Substitution energy and density of states near the Fermi level of point defects in crystals that contain calcium

Each row is one of 9 point defects in crystals that contain calcium. The columns give the substitution energy and density of states near the Fermi level. These are calculated values, obtained with PBE in the unnamed plane-wave code.

| crystal | crystal structure | defect | substitution energy (eV) | DOS within 0.4 eV of the Fermi level (states/eV per atom) |
|---|---|---|---|---|
| CaZn2Sb2 | P-3m1 | Cu-doped, cell of 30 atoms | 0.4 | 0.1 |
| Ca3TiBi2C | P-6m2 | Ge-doped, cell of 28 atoms | 0.4 | 0.7 |
| CaSi2 | R-3m | Sr-doped, cell of 24 atoms | 0.2 | 0.2 |
| BaCaSb4 | Pm | Bi-doped, cell of 24 atoms | 0.1 | 0.3 |
| CaSiGe | R3m | Ga-doped, cell of 36 atoms | -0.1 | 0.2 |
| CaRh2 | cubic Laves | Pd-doped, cell of 24 atoms | -0.4 | 1.0 |
| CaCoAgAs2 | I-4m2 | Ni-doped, cell of 30 atoms | -0.5 | 0.7 |
| SrCa2Cu3O6 | Cmmm | F-doped, cell of 24 atoms | -1.4 | 0.2 |
| Ca2InN | Cmcm | O-doped, cell of 32 atoms | -4.3 | 0.2 |

In this table, the density of states near the Fermi level says little about the substitution energy.

Each defect is neutral. The reference for added or removed atoms is the pure element.